**Data on crystals of space group Pmc2_1: formation energy, band gap on the k-point mesh, maximum atomic spin moment and volume per atom**

The table below gives the formation energy, band gap on the k-point mesh, maximum atomic spin moment and volume per atom of 13 crystals of space group Pmc2_1, calculated with PBE+U in VASP 6.6.1. Gaps under 0.1 eV are given as zero.

\begin{tabular}{lrrrr}
\hline
crystal & formation energy (eV/atom) & gap on the k-point mesh (eV) & max. spin moment of an atom (μB) & volume per atom (Å³) \\
\hline
Eu2CuAg11 & -0.108 & 0.00 & 6.74 & 20.88 \\
K2GdCdSb2 & -0.492 & 0.00 & 7.03 & 32.24 \\
CoNi3Ge2O8 & -1.654 & 2.13 & 2.73 & 11.08 \\
ScCoNiO4 & -2.098 & 0.32 & 1.98 & 11.14 \\
NiSnP2O8 & -2.311 & 2.26 & 1.83 & 12.14 \\
Ti2CdFeO6 & -2.642 & 1.92 & 3.75 & 10.94 \\
KNb2VO7 & -2.786 & 1.84 & 1.94 & 13.84 \\
CaLuMn2O6 & -2.807 & 0.00 & 3.62 & 11.01 \\
Na5VF9 & -3.024 & 1.84 & 0.98 & 13.79 \\
Cs2VCrF10 & -3.045 & 1.15 & 2.02 & 18.75 \\
KVF5 & -3.155 & 2.25 & 0.99 & 15.90 \\
RbKV2F10 & -3.159 & 2.21 & 0.99 & 16.50 \\
LuYV2O6 & -3.312 & 1.94 & 1.82 & 11.43 \\
\hline
\end{tabular}

Of the crystals listed, Eu2CuAg11 has the highest formation energy (-0.108 eV/atom) and LuYV2O6 the lowest formation energy (-3.312 eV/atom). The formation energies and maximum atomic spin moments broadly rise together: crystals with a higher formation energy mostly show a larger maximum atomic spin moment.

One departure from the tendency involves ScCoNiO4 and CaLuMn2O6. Although ScCoNiO4 has the higher formation energy of the two, at -2.098 eV/atom against -2.807 eV/atom, its maximum atomic spin moment of 1.98 μB is smaller than the 3.62 μB of CaLuMn2O6. Taking the 6 crystals that contain vanadium separately gives a mean formation energy of -3.080 eV/atom, while the remaining crystals average -1.730 eV/atom.

These results say nothing about whether each crystal can be synthesised, and some of the structures exist only in theory.